**A table of elastic constant C33, transverse speed of sound and volume per atom for crystals of space group P3m1 that contain antimony**

Each row of the table below is one of 12 crystals of space group P3m1 that contain antimony. The columns give the elastic constant C33, transverse speed of sound and volume per atom, which we calculated with PET-OMAD-S in UPET 0.3.1.

| crystal | C33 (GPa) | transverse speed of sound (km/s) | volume per atom (Å³) |
|---|---|---|---|
| B3SbAsP | 297.42 | 4.37 | 14.261 |
| InB2SbP2 | 220.10 | 3.12 | 17.830 |
| InBSbN | 217.84 | 2.56 | 17.039 |
| AuPdSnSb | 170.01 | 1.59 | 21.230 |
| Al2BSb3 | 131.47 | 2.52 | 25.204 |
| InCuAu2Sb | 130.17 | 0.95 | 19.710 |
| Ga2BSb3 | 126.32 | 2.33 | 24.682 |
| AlGa2Sb3 | 97.02 | 2.31 | 28.703 |
| In4SbAs3 | 92.87 | 1.97 | 29.798 |
| AlGaIn2Sb4 | 89.64 | 2.03 | 31.627 |
| AlIn3Sb4 | 87.34 | 1.97 | 33.126 |
| AlIn5Sb4As2 | 85.97 | 1.96 | 31.444 |

Looking down the volume per atom column, we found the largest value for AlIn3Sb4 (33.126 Å³) and the smallest for B3SbAsP (14.261 Å³). When we sorted the crystals by volume per atom, the elastic constant C33 mostly went the other way: where the volume per atom was larger, the elastic constant C33 was usually lower. Not all crystals followed this. Compared with InBSbN, InB2SbP2 had a larger volume per atom, 17.830 Å³ against 17.039 Å³, and still a higher elastic constant C33, 220.10 GPa against 217.84 GPa. Averaged over the 5 crystals that contain aluminium, the volume per atom was 30.021 Å³. Averaged over the others, it was 20.650 Å³.

These results did not show whether each of the crystals can be made in practice, and some of them exist only on paper.